# Calculated density of states near the Fermi level, band gap and volume per atom of crystals that contain magnesium

The density of states near the Fermi level, band gap and volume per atom of 6 crystals that contain magnesium in this table come from rev-vdW-DF2 calculations in VASP 6.6.1.

<table>
<tr><th>crystal</th><th>structure</th><th>DOS within 0.2 eV of the Fermi level (states/eV per atom)</th><th>band gap (eV)</th><th>volume per atom (Å³)</th></tr>
<tr><td>MgCuSn2H6</td><td>Amm2</td><td>0.1</td><td>0.00</td><td>13.7</td></tr>
<tr><td>Mg2Zn2Te2SeS</td><td>P4mm</td><td>0.1</td><td>0.00</td><td>22.1</td></tr>
<tr><td>Mg2Ge2Te3Se3</td><td>Cm</td><td>0.2</td><td>0.00</td><td>26.8</td></tr>
<tr><td>Mg4Pd</td><td>Ccce</td><td>0.4</td><td>0.00</td><td>22.1</td></tr>
<tr><td>Mg2Pd</td><td>antifluorite</td><td>0.3</td><td>0.00</td><td>20.6</td></tr>
<tr><td>MgFeSn2H6</td><td>Amm2</td><td>0.3</td><td>0.00</td><td>11.3</td></tr>
</table>

In this table the volume per atom and the density of states near the Fermi level show no clear relation.